Worked example with point defects in crystals that contain lead: change in volume per atom and distance to the site's neighbours

In this example, the chgnet package and CHGNet 0.3.0 were used to calculate the change in volume per atom and distance to the site's neighbours for 17 point defects in crystals that contain lead, and the results are collected in the table below.

\begin{tabular}{lrrrr}
\hline
crystal & crystal structure & defect & change in volume (\%) & mean distance to neighbours (Å) \\
\hline
ZrTiPb2O6 & P4mm & 16.7\% Cl & 36.03 & 2.5059 \\
Ga2PbO4 & Ama2 & 4.17\% Br & 6.27 & 2.5981 \\
ScNbPb2O6 & Amm2 & 16.7\% N & 2.23 & 2.2234 \\
K2Pb2SbP & P3m1 & Ge-doped, cell of 24 atoms & 1.06 & 2.8822 \\
NbAlPb2O6 & Pmm2 & 8.33\% N & 0.89 & 2.0737 \\
SnPbSeS & Pmm2 & 25\% P & 0.84 & 3.0335 \\
CdPb4Te5 & I4/m & I-doped, cell of 40 atoms & 0.62 & 3.4704 \\
Ba2TiPbO6 & P4mm & V-doped, cell of 40 atoms & 0.44 & 1.8617 \\
PbTiO3 & I4/m & 25\% V & -0.20 & 1.9017 \\
TaPbSe2 & P-6m2 & 25\% W & -0.43 & 2.5790 \\
SnPbTeSe & R3m & 14.3\% Sb & -0.48 & 3.1982 \\
PbSe & rock salt & 3.7\% Na & -0.78 & 3.0875 \\
CdPbSe2 & P6\_3mc & Bi-doped, cell of 32 atoms & -0.93 & 2.8115 \\
SrHf2PbO6 & I-42m & V-doped, cell of 40 atoms & -1.33 & 1.9964 \\
PbTe & rock salt & Mo-doped, cell of 32 atoms & -1.77 & 2.8935 \\
Co3Pb2S2 & R-3m & 12.5\% Al & -2.36 & 2.7351 \\
Si5GePb2 & Cmm2 & 25\% Al & -4.03 & 2.5010 \\
\hline
\end{tabular}

Among these crystals, I-doped CdPb4Te5 has the largest distance to the site's neighbours (3.4704 Å). The smallest value, 1.8617 Å, is found for V-doped Ba2TiPbO6. Within this table, knowing the distance to the site's neighbours of a crystal does not help to predict its change in volume per atom in any clear way. Compare ZrTiPb2O6 with 16.7% Cl and Si5GePb2 with 25% Al: their distance to the site's neighbours is nearly the same (2.5059 Å and 2.5010 Å), but their change in volume per atom differs clearly (36.03 % and −4.03 %). Splitting the table into two groups helps. Those that contain oxygen, 7 crystals in all, average 2.1658 Å in distance to the site's neighbours, compared with 2.9192 Å for the rest.